Here 9 crystals that contain arsenic are listed with mean nearest-neighbour distance and band gap. These values were calculated in VASP with PBE+D3(BJ).

| crystal | structure | mean nearest-neighbour distance (Å) | band gap (eV) |
|---|---|---|---|
| Al3InAs4 | Pm | 2.470 | 1.21 |
| BiAsPI | P3m1 | 2.823 | 0.00 |
| GaAlAs2 | P3m1 | 2.454 | 0.77 |
| As8Se9 | R-3m | 2.645 | 0.00 |
| BiSbAsN | R3m | 2.537 | 0.00 |
| Ti2AsPCl2 | Pm | 2.448 | 0.63 |
| AlB7As8 | Fmm2 | 1.982 | 0.29 |
| TaAsI | P-6m2 | 2.686 | 0.00 |
| AuBiAsI | R3m | 2.613 | 0.15 |

Where the mean nearest-neighbour distance is larger, the band gap is usually smaller. One exception is Al3InAs4. Its mean nearest-neighbour distance of 2.470 Å exceeds the 1.982 Å of AlB7As8. Its band gap, 1.21 eV, is nevertheless larger than the 0.29 eV of AlB7As8.